We consider here 19 crystals that contain germanium, whose maximum zone-centre phonon frequency without LO shift and density were computed with PBE in SIESTA 5.4.2 and are listed in the table that follows. It should be borne in mind that the mean atomic mass follows from the formula rather than from the calculations.

```
crystal,structure,"max. phonon at Γ, no LO shift (cm⁻¹)",density (g/cm³),mean atomic mass (u)
RuGe,CsCl type,132.9,10.114,86.85
GeSnTe2,R-3m,133.7,6.079,111.63
Ba4GeBr4,P-43m,143.5,3.700,104.62
GeSb2S4,I-4m2,212.1,4.356,63.48
GeSn,zinc blende,217.7,5.202,95.67
YPd3Ge,P4mm,280.3,8.510,96.16
TiGe,NiAs type,292.2,5.466,60.25
CoGe,P2_13,306.4,8.684,65.78
Mg4GeSn,P4/mmm,313.9,3.270,48.09
Sc3GeSn,Pm-3m,377.2,4.267,65.24
Mg4GeC,P4/mmm,391.6,2.773,30.31
Si2GeSn,P3m1,442.6,4.055,61.88
GeSn2C,P-4m2,449.0,5.768,80.52
Si7Ge,P-43m,498.7,2.640,33.65
GePbO4,Cmmm,662.5,7.617,57.30
GeSnO4,Cmmm,730.1,6.146,42.56
GeO2,rutile,778.7,5.786,34.88
SiGeO4,Cmmm,840.3,5.056,27.45
Si2GeO6,C2,1042.3,3.199,24.98
```

At 1042.3 cm⁻¹, the maximum zone-centre phonon frequency without LO shift of Si2GeO6 is the highest in the table, whereas that of RuGe, at 132.9 cm⁻¹, is the lowest. Taken as a whole, the table shows the maximum zone-centre phonon frequency without LO shift decreasing as the mean atomic mass increases, albeit not in every case.

Compare GeSn2C with TiGe. With 80.52 u against 60.25 u, GeSn2C has a higher mean atomic mass, yet its maximum zone-centre phonon frequency without LO shift of 449.0 cm⁻¹ is higher than the 292.2 cm⁻¹ of TiGe. A mean maximum zone-centre phonon frequency without LO shift of 810.8 cm⁻¹ is found for the 5 crystals that contain oxygen, and one of 299.4 cm⁻¹ for the remaining crystals.